**Computed elastic constant C13 and shear modulus for crystals of space group I-4**

The table below lists the elastic constant C13 and shear modulus of 13 crystals of space group I-4, calculated at the PBEsol level with VASP.

\begin{tabular}{lrr}
\hline
crystal & C13 (GPa) & shear modulus (GPa) \\
\hline
MgSO4 & 8.67 & 7.77 \\
ZrSnS4 & 13.61 & 5.80 \\
HfSnS4 & 14.05 & 6.78 \\
GaPO4 & 20.21 & 18.49 \\
ZnIn2S4 & 27.18 & 20.05 \\
GeCS4 & 31.19 & 25.09 \\
Mg5Te4Se & 33.71 & 12.24 \\
Ga2CdS4 & 34.64 & 22.82 \\
Cd5Te4Se & 37.77 & 14.20 \\
GaAuHg2Te4 & 41.66 & 16.38 \\
LiAgB2Te4 & 47.26 & 21.91 \\
Ga4InP5 & 58.43 & 47.94 \\
LuYV2O8 & 105.60 & 61.68 \\
\hline
\end{tabular}

The highest shear modulus in the table is found for LuYV2O8, at 61.68 GPa, and the lowest for ZrSnS4, at 5.80 GPa. Across the table, the elastic constant C13 generally follows the shear modulus: where the shear modulus is higher, the elastic constant C13 is usually higher too. Not all pairs follow the trend. For GeCS4, the shear modulus is higher than for GaAuHg2Te4 (25.09 GPa against 16.38 GPa), while the elastic constant C13 of GeCS4 (31.19 GPa) is lower than that of GaAuHg2Te4 (41.66 GPa).